**Crystals that contain tungsten: calculated density of states near the Fermi level, density and volume per atom**

Using CP2K 2026.2 with PBE, density of states near the Fermi level, density and volume per atom were calculated for 14 crystals that contain tungsten. The table gives the results. Unlike the other columns, the mean atomic mass needs no calculation, only the formula.

| crystal | DOS within 0.2 eV of the Fermi level (states/eV per atom) | mean atomic mass (u) | density (g/cm³) | volume per atom (Å³) |
|---|---|---|---|---|
| CrW2CN2 (Amm2) | 0.50 | 77 | 13.1 | 9.7 |
| WN (P6_3/mmc) | 0.31 | 99 | 16.2 | 10.2 |
| Cr2WMoN2 (P4mm) | 0.51 | 69 | 10.7 | 10.7 |
| Hf2Ti2WC5 (R3m) | 0.23 | 70 | 10.4 | 11.1 |
| PdW2B2 (Immm) | 0.32 | 99 | 14.4 | 11.5 |
| VW2Si5Ge (I4mm) | 0.28 | 70 | 8.5 | 13.7 |
| Ti3WSi4 (Pmmm) | 0.56 | 55 | 6.2 | 14.7 |
| Ta2PtWSi4 (Pm) | 0.59 | 107 | 11.7 | 15.1 |
| PtW (Pmma) | 0.65 | 189 | 20.4 | 15.5 |
| TiW5 (Cmmm) | 0.49 | 161 | 16.7 | 16.0 |
| ZrWSi2Ge2 (C2) | 0.29 | 79 | 8.2 | 16.2 |
| NbW4 (C2/m) | 0.39 | 166 | 16.8 | 16.4 |
| Nb3Al2W3 (Pmm2) | 0.91 | 111 | 11.1 | 16.5 |
| MgW (Cmmm) | 0.55 | 104 | 10.1 | 17.2 |

Crystals with a higher density mostly have a higher mean atomic mass as well, though not in every case. CrW2CN2 and MgW go against this: CrW2CN2 has the higher density (13.1 g/cm³ against 10.1 g/cm³), yet its mean atomic mass is lower, 77 u against 104 u. MgW is less dense than CrW2CN2 although its atoms are heavier. They take up more room: 17.2 Å³ per atom against 9.7 Å³. Since density is mean atomic mass over volume per atom, that accounts for it.